# Ionisation energy and band gap in films that contain calcium

The following table gives ionisation energy and band gap for 9 films that contain calcium. Each value is a calculated one. The method is LAK, and the program is VASP. The geometries come from an earlier relaxation with r2SCAN.

```
crystal         crystal structure    film  ionisation energy (eV)  band gap (eV)
CaGaGeH(11-20)               P3m1  10.4 Å                    4.27          0.670
CaZn2P2(11-20)              P-3m1   8.0 Å                    4.49          1.801
CaCd2P2(11-20)              P-3m1   8.5 Å                    4.62          1.236
CaCN2(11-20)                 R-3m   7.4 Å                    4.75          3.202
SrCaTe2(110)               P4/mmm  16.2 Å                    4.79          2.301
CaC2(110)                  I4/mmm   8.1 Å                    5.23          2.096
CaSO4(100)                   Cmcm   3.5 Å                    7.50          5.751
CaMoO4(001)                I4_1/a  11.3 Å                    7.75          3.798
CaCl2(010)                   Pnnm  19.2 Å                    8.23          5.890
```

- In most cases, a higher ionisation energy comes with a larger band gap.
- CaC2(110) and CaCN2(11-20) break the pattern. The ionisation energy is 5.23 eV for CaC2(110) and 4.75 eV for CaCN2(11-20). The band gap is 2.096 eV for CaC2(110) and 3.202 eV for CaCN2(11-20), so that of CaC2(110) is smaller.
- The ionisation energy is highest for CaCl2(010), at 8.23 eV. It is lowest for CaGaGeH(11-20), at 4.27 eV.